Using VASP with G0W0@PBE, we calculated the band gaps of 10 crystals of space group P6_3/mmc, and the results are collected in the table. Geometries come from an earlier relaxation with r2SCAN. The mean atomic mass needs no calculation beyond the formula itself.

| crystal | band gap (eV) | mean atomic mass (u) |
|---|---|---|
| ScTlS2 | 1.49 | 78 |
| LiNbO2 | 2.45 | 33 |
| SnTe | 0.59 | 123 |
| Na3Sb | 1.00 | 48 |
| K3Sb | 0.78 | 60 |
| LiS | 2.53 | 20 |
| Li3N | 2.10 | 9 |
| PbTe | 1.36 | 167 |
| LiSe | 1.04 | 43 |
| Li3P | 1.53 | 13 |

At 2.53 eV, the band gap of LiS is the largest listed. SnTe sits at the other end with 0.59 eV. Sorting by mean atomic mass shows a tendency: the higher the mean atomic mass, the smaller the band gap, with some departures.

PbTe and K3Sb run against this tendency: PbTe has the higher mean atomic mass of the two (167 u against 60 u), yet its band gap is larger (1.36 eV against 0.78 eV). The 5 crystals that contain lithium have a mean band gap of 1.93 eV, the others one of 1.04 eV.